Summary of band gap, effective electron mass and formation energy in crystals of space group R-3 that contain oxygen

Using VASP with PBE, we computed the band gap, effective electron mass and formation energy of 9 crystals of space group R-3 that contain oxygen. The table summarizes the results. Mean atomic mass is set by the formula alone and is not a calculated quantity.

| crystal | band gap (eV) | mean atomic mass (u) | electron mass (mₑ) | formation energy (eV/atom) |
|---|---|---|---|---|
| ZnIn2SiO6 | 1.6 | 42 | 0.214 | -1.745 |
| Al3GaO6 | 4.5 | 25 | 0.359 | -2.711 |
| LuAl3O6 | 4.7 | 35 | 0.389 | -3.082 |
| Tl6SeO6 | 1.6 | 108 | 0.758 | -0.636 |
| NbBiH2O6 | 0.8 | 40 | 0.858 | -1.248 |
| Sc2AlBiO6 | 2.9 | 42 | 1.669 | -2.676 |
| La3AlO6 | 4.0 | 54 | 1.918 | -3.259 |
| La4Hf3O12 | 4.3 | 68 | 1.978 | -3.543 |
| NaLiN2O6 | 3.0 | 15 | 2.928 | -0.973 |

- Of all entries, LuAl3O6 has the largest band gap, at 4.7 eV, and NbBiH2O6 the smallest, at 0.8 eV.
- Crystals with a larger band gap tend to have a lower formation energy.
- Compare Al3GaO6 and La3AlO6: Al3GaO6 has the larger band gap, 4.5 eV against 4.0 eV, yet its formation energy of -2.711 eV/atom is higher than the -3.259 eV/atom found for La3AlO6.
- LuAl3O6 is another exception: its band gap of 4.7 eV is larger than the 4.3 eV of La4Hf3O12, yet its formation energy of -3.082 eV/atom is higher than the -3.543 eV/atom of La4Hf3O12.
- The 4 crystals that contain aluminium have a mean band gap of 4.0 eV, the others 2.3 eV.

Compared with measurement, band gaps from PBE are usually too small.